Listed here are the distance to the site's neighbours, substitution energy and change in volume per atom of 10 lead-doped crystals that contain aluminium. Each value was computed with PET-OMAD-S in UPET 0.3.1.

```
crystal,crystal structure,defect,mean distance to neighbours (Å),substitution energy (eV),change in volume (%)
AlPt,P2_13,"Pb-doped, cell of 32 atoms",2.7532,3.11,2.6
Al3S4,Fd-3m,"Pb-doped, cell of 28 atoms",2.7676,1.51,4.3
TiAl4Cu,I4/mmm,"Pb-doped, cell of 24 atoms",2.7848,-0.02,1.8
AlGaIn2Sb4,P3m1,"Pb-doped, −2.4% biaxial strain in the (0001) plane, cell of 32 atoms",2.8766,0.77,0.5
Ti3Al5,Pmmm,"Pb-doped, cell of 32 atoms",2.9033,1.12,1.6
Ti3AlC,Pm-3m,"Pb-doped, cell of 40 atoms",2.9959,0.34,0.7
AlNiCuAg,F-43m,"Pb-doped, cell of 32 atoms",2.6915,2.05,2.7
Al,P6_3/mmc,"Pb-doped, +2% biaxial strain in the (0001) plane, cell of 36 atoms",2.9874,1.30,1.6
Al3CoNiRu,P3m1,"Pb-doped, cell of 36 atoms",2.7566,3.50,2.6
AlGaIn2SbAs3,Pmm2,"Pb-doped, cell of 32 atoms",2.7712,1.01,0.9
```

The distance to the site's neighbours and the change in volume per atom tend to run opposite. A larger distance to the site's neighbours usually comes with a smaller change in volume per atom. One exception is Pb-doped Al3S4 against Pb-doped AlPt. Pb-doped Al3S4 has the larger distance to the site's neighbours (2.7676 Å against 2.7532 Å), but its change in volume per atom is larger: 4.3 % against 2.6 %. The 3 crystals that contain titanium have a mean distance to the site's neighbours of 2.8947 Å. The rest average 2.8006 Å. Compare Pb-doped Al3S4 and Pb-doped Al3CoNiRu. Their distance to the site's neighbours is almost equal (2.7676 Å and 2.7566 Å), but their change in volume per atom is not (4.3 % and 2.6 %).